# Shear modulus, bulk modulus, density and formation energy for crystals of space group Pmmm, as calculated

For 11 crystals of space group Pmmm, the table gives the shear modulus, bulk modulus, density and formation energy. These are calculated values, obtained with PBEsol in the unnamed plane-wave code.

```
crystal     shear modulus (GPa)  bulk modulus (GPa)  density (g/cm³)  formation energy (eV/atom)
BaSrZrTiO6                 95.6               172.2             5.77                     -3.2809
Sn4Se3S                    31.9                56.6             6.01                     -0.4469
Al4CoNi2Cu                 74.6               166.7             6.08                     -0.5425
MgZnCu2O4                  65.6               187.5             6.27                     -1.2766
MnAlNiRh                   74.2               191.2             8.02                     -0.4652
MnGaNiRh                   77.5               191.6             9.37                     -0.3417
MnInNiRh                   69.3               166.5             9.68                     -0.1399
Zn6Ni5Au                   64.8               167.4            10.08                     -0.2524
Zn2NiPt                    70.8               185.6            12.49                     -0.4126
VNiPt                     115.7               259.0            13.31                     -0.4454
Ta3AgPtW3                  75.9               255.9            17.76                      0.0528
```

Of all the crystals in the table, VNiPt has the highest shear modulus, 115.7 GPa, and Sn4Se3S the lowest, 31.9 GPa. In most of the table, the shear modulus grows with the bulk modulus, so that a higher bulk modulus tends to come with a higher shear modulus. MgZnCu2O4 and Al4CoNi2Cu go against this. Although MgZnCu2O4 has the higher bulk modulus of the two (187.5 GPa and 166.7 GPa), its shear modulus of 65.6 GPa is lower than the 74.6 GPa of Al4CoNi2Cu. The mean shear modulus is 87.5 GPa for the 3 crystals that contain platinum and 69.2 GPa for all the others. Along MnAlNiRh 74.2 GPa, MnGaNiRh 77.5 GPa, MnInNiRh 69.3 GPa, where a single element moves down its group, the shear modulus changes direction on the way.